The table collects SevenNet-0+D3(BJ) results from SevenNet 0.13.0 for the mean nearest-neighbour distance and surface energy of 6 films with (0001) faces.

| crystal | crystal structure | film | mean nearest-neighbour distance (Å) | surface energy (J/m²) |
|---|---|---|---|---|
| Gd2O3(0001) | P-3m1 | 11.7 Å | 2.3129 | 1.140 |
| Ga2O3(0001) | R-3c | 6.7 Å | 1.8769 | 1.113 |
| SiO2(0001) | P3_221 | 7.3 Å | 1.5917 | 2.425 |
| In2O3(0001) | R-3c | 14.5 Å | 2.1110 | 1.278 |
| Si3N4(0001) | P6_3/m | 5.8 Å | 1.6596 | 3.020 |
| Al2O3(0001) | R-3c | 6.6 Å | 1.7843 | 1.948 |

Si3N4(0001) has the highest surface energy in the table (3.020 J/m²), and Ga2O3(0001) has the lowest surface energy (1.113 J/m²). The data show a broad trend in which the surface energy is lower where the mean nearest-neighbour distance is larger. Gd2O3(0001) departs from this trend: its mean nearest-neighbour distance is larger than that of Ga2O3(0001) (2.3129 Å against 1.8769 Å), yet its surface energy is higher (1.140 J/m² against 1.113 J/m²).